Computed lattice parameter b, lattice parameter c and density for a set of crystals of space group P1 that contain oxygen

The table lists the lattice parameter b, lattice parameter c and density of 9 crystals of space group P1 that contain oxygen. All values were calculated with r2SCAN+D3(BJ)-ATM in the unnamed code.

<table>
<tr><th>crystal</th><th>b (Å)</th><th>c (Å)</th><th>density (g/cm³)</th></tr>
<tr><td>Y2TaNbO8</td><td>5.184</td><td>5.35</td><td>6.8</td></tr>
<tr><td>SiGeO4</td><td>7.146</td><td>7.17</td><td>2.6</td></tr>
<tr><td>Si3GeO8</td><td>7.044</td><td>7.20</td><td>2.3</td></tr>
<tr><td>GeO2</td><td>7.412</td><td>7.43</td><td>3.0</td></tr>
<tr><td>Zr3HfO8</td><td>5.078</td><td>5.27</td><td>7.1</td></tr>
<tr><td>SiO2</td><td>7.067</td><td>7.07</td><td>2.0</td></tr>
<tr><td>TiSi2GeN4O2</td><td>5.449</td><td>5.48</td><td>3.3</td></tr>
<tr><td>TaNbO5</td><td>7.136</td><td>7.22</td><td>6.6</td></tr>
<tr><td>ZrHf3O8</td><td>5.060</td><td>5.25</td><td>9.4</td></tr>
</table>

Of the crystals listed, GeO2 has the largest lattice parameter c, at 7.43 Å. The smallest lattice parameter c belongs to ZrHf3O8, at 5.25 Å. The data show a tendency for the lattice parameter c and the lattice parameter b to move together. A crystal with a larger lattice parameter c mostly has a larger lattice parameter b. One exception concerns Si3GeO8 and SiGeO4. Of the two, Si3GeO8 has the larger lattice parameter c, at 7.20 Å compared with 7.17 Å. Its lattice parameter b of 7.044 Å is nevertheless smaller than the 7.146 Å found for SiGeO4.